This table gives formation energy, maximum zone-centre phonon frequency without LO shift and minimum optical phonon frequency for 13 crystals that contain manganese. The values are not measured. They were calculated with SevenNet-l3i5, using SevenNet 0.13.0.

| crystal | structure | formation energy (eV/atom) | max. phonon at Γ, no LO shift (cm⁻¹) | min. optical phonon at Γ (cm⁻¹) |
|---|---|---|---|---|
| Mn2Pd | CdI2 type | 0.12 | 428.93 | −36.58 |
| MnRu5Sn6 | C2/m | −0.13 | 233.39 | 41.71 |
| MnFeNi3Pt3 | P-4m2 | −0.16 | 269.01 | 59.38 |
| MnNi9Pt2 | P-3m1 | −0.06 | 264.29 | 76.52 |
| MnCo2WP2 | Pmn2_1 | −0.58 | 422.35 | 82.87 |
| MnAg3 | Cu3Au type | 0.16 | 154.44 | 89.38 |
| Mn3Co3Sn2 | P4mm | 0.07 | 283.76 | 94.44 |
| MnCoNi2 | P2/m | 0.02 | 328.78 | 103.84 |
| TaMn2Al | Heusler | −0.34 | 322.30 | 121.10 |
| MnAgSi | half-Heusler | 0.30 | 185.35 | 142.28 |
| Mn2FeCoB4 | Pm | −0.45 | 657.47 | 163.84 |
| MnCr4FeB4 | P4/m | −0.48 | 635.97 | 174.87 |
| MnAlCoNi | P4mm | −0.35 | 354.04 | 181.25 |

Of all crystals in the table, Mn2FeCoB4 has the highest maximum zone-centre phonon frequency without LO shift and MnAg3 the lowest. The maximum zone-centre phonon frequency without LO shift and the formation energy tend to move in opposite directions: a higher maximum zone-centre phonon frequency without LO shift usually goes with a lower formation energy.

Compare Mn2Pd and MnFeNi3Pt3. Mn2Pd has the higher maximum zone-centre phonon frequency without LO shift, 428.93 cm⁻¹ against 269.01 cm⁻¹. Its formation energy, however, is higher: 0.12 eV/atom against −0.16 eV/atom. Mn3Co3Sn2 and MnRu5Sn6 break the tendency too. The maximum zone-centre phonon frequency without LO shift of Mn3Co3Sn2 is higher, at 283.76 cm⁻¹ compared with 233.39 cm⁻¹ for MnRu5Sn6, but its formation energy is higher, at 0.07 eV/atom compared with −0.13 eV/atom. Split the table in two groups. The 3 crystals that contain iron have a mean maximum zone-centre phonon frequency without LO shift of 520.82 cm⁻¹, and all others have a mean of 297.76 cm⁻¹. For Mn2Pd and MnCo2WP2, the maximum zone-centre phonon frequency without LO shift is 428.93 cm⁻¹ and 422.35 cm⁻¹, respectively, which is nearly the same. The formation energy is 0.12 eV/atom and −0.58 eV/atom, which is clearly different. A reminder on reading the phonon table: negative entries are not real negative frequencies but imaginary ones. Where they appear, the structure is not stable in this form.